# Crystals of four elements compared by minimum optical phonon frequency, Young's modulus and bulk modulus

We calculated the minimum optical phonon frequency, Young's modulus and bulk modulus of 10 crystals of four elements with PET-OMat-S, using UPET, and collect the values below.

```
crystal,min. optical phonon at Γ (cm⁻¹),Young's modulus (GPa),bulk modulus (GPa)
Ti3WCN (Imm2),147.04,191.2,185.8
AlB4P4N (R3m),126.21,314.5,154.6
ZrHf3Ti4Si8 (Pm),95.51,224.2,145.7
Fe2Co2Ni7Pt (Pmm2),93.13,236.1,191.4
AlNiAgPt (Pmmm),83.44,164.3,159.8
TaNbAl4Ni2 (Cm),71.80,131.7,138.7
Li2TaZnO4 (P-6m2),49.40,140.3,119.3
CuAg3Au2Sn2 (Amm2),35.13,32.5,83.2
Ge6SnTe6Se (Cm),28.69,45.7,30.1
CuGeTeSe (P4/mmm),-73.53,71.8,64.6
```

Of all entries, Ti3WCN has the highest minimum optical phonon frequency, 147.04 cm⁻¹, and CuGeTeSe the lowest, -73.53 cm⁻¹. Crystals with a higher bulk modulus mostly have a higher minimum optical phonon frequency as well. Compare Fe2Co2Ni7Pt and AlB4P4N: the bulk modulus is 191.4 GPa for Fe2Co2Ni7Pt and 154.6 GPa for AlB4P4N, while the minimum optical phonon frequency is 93.13 cm⁻¹ and 126.21 cm⁻¹. Against the tendency, the minimum optical phonon frequency of Fe2Co2Ni7Pt is lower. Likewise, AlNiAgPt has a higher bulk modulus than ZrHf3Ti4Si8 (159.8 GPa against 145.7 GPa), and still its minimum optical phonon frequency is lower: 83.44 cm⁻¹ for AlNiAgPt, 95.51 cm⁻¹ for ZrHf3Ti4Si8.

A negative value in the phonon table marks an imaginary frequency. The structure with that frequency is not stable in this form.